**Table of minimum direct gap, density and effective hole mass for crystals of two elements**

For each of 7 crystals of two elements, the table gives minimum direct gap, density and effective hole mass. Values are results of PBE+D3(BJ) calculations carried out with SIESTA.

\begin{tabular}{lrrr}
\hline
crystal & minimum direct gap (eV) & density (g/cm³) & hole mass (mₑ) \\
\hline
NaCl (rock salt) & 5.29 & 2.21 & 1.3 \\
Si3N4 (P6\_3/m) & 4.35 & 3.16 & 1.0 \\
BaCl2 (fluorite) & 5.95 & 3.54 & 1.2 \\
Li2Te (antifluorite) & 3.41 & 3.60 & 0.5 \\
SiO2 (rutile) & 5.03 & 4.18 & 1.3 \\
SnS2 (Fd-3m) & 1.13 & 4.30 & 0.7 \\
Na2Te3 (Cmce) & 0.64 & 4.68 & 0.4 \\
\hline
\end{tabular}

At the upper end of the minimum direct gap range is BaCl2 with 5.95 eV. At the lower end is Na2Te3 with 0.64 eV. The effective hole mass and the minimum direct gap broadly rise together: a larger effective hole mass usually comes with a larger minimum direct gap. A counterexample is SiO2 against BaCl2: its effective hole mass is larger (1.3 mₑ against 1.2 mₑ), but its minimum direct gap of 5.03 eV is smaller than the 5.95 eV of BaCl2.